### Computed mean nearest-neighbour distance and formation energy of crystals that contain gallium

The table below lists the mean nearest-neighbour distance and formation energy of 15 crystals that contain gallium, calculated with PET-OMat-S in UPET 0.3.1.

```json
[
  {"crystal": "Ce3GaBr3", "structure": "Pm-3m", "mean nearest-neighbour distance (Å)": 3.028, "formation energy (eV/atom)": -1.274},
  {"crystal": "AlGa2N3", "structure": "Pm", "mean nearest-neighbour distance (Å)": 1.928, "formation energy (eV/atom)": -0.824},
  {"crystal": "GaIr", "structure": "CsCl type", "mean nearest-neighbour distance (Å)": 2.648, "formation energy (eV/atom)": -0.379},
  {"crystal": "Ta3Ga2", "structure": "P4/mbm", "mean nearest-neighbour distance (Å)": 2.579, "formation energy (eV/atom)": -0.263},
  {"crystal": "Ga2SbAs", "structure": "P3m1", "mean nearest-neighbour distance (Å)": 2.550, "formation energy (eV/atom)": -0.200},
  {"crystal": "AlGa2SbN4", "structure": "P-42m", "mean nearest-neighbour distance (Å)": 1.997, "formation energy (eV/atom)": -0.196},
  {"crystal": "MnGa4", "structure": "Im-3m", "mean nearest-neighbour distance (Å)": 2.430, "formation energy (eV/atom)": -0.185},
  {"crystal": "GaIn3Sb4", "structure": "Amm2", "mean nearest-neighbour distance (Å)": 2.790, "formation energy (eV/atom)": -0.107},
  {"crystal": "GaIn3N4", "structure": "Amm2", "mean nearest-neighbour distance (Å)": 2.075, "formation energy (eV/atom)": -0.056},
  {"crystal": "GaAg2", "structure": "P-62m", "mean nearest-neighbour distance (Å)": 2.765, "formation energy (eV/atom)": -0.052},
  {"crystal": "GaIn2As2N", "structure": "Imm2", "mean nearest-neighbour distance (Å)": 2.287, "formation energy (eV/atom)": -0.046},
  {"crystal": "Cr3Ga2Mo3", "structure": "R32", "mean nearest-neighbour distance (Å)": 2.454, "formation energy (eV/atom)": -0.024},
  {"crystal": "Ga2TeS2", "structure": "I4/mmm", "mean nearest-neighbour distance (Å)": 2.701, "formation energy (eV/atom)": -0.004},
  {"crystal": "Ga6Mo", "structure": "Fm-3m", "mean nearest-neighbour distance (Å)": 2.771, "formation energy (eV/atom)": 0.020},
  {"crystal": "Ga3InN4", "structure": "P4/mmm", "mean nearest-neighbour distance (Å)": 2.101, "formation energy (eV/atom)": 0.093}
]
```

The formation energy does not follow the mean nearest-neighbour distance in any obvious pattern here. Ce3GaBr3 has the largest mean nearest-neighbour distance in the table, 3.028 Å, and AlGa2N3 the smallest, 1.928 Å.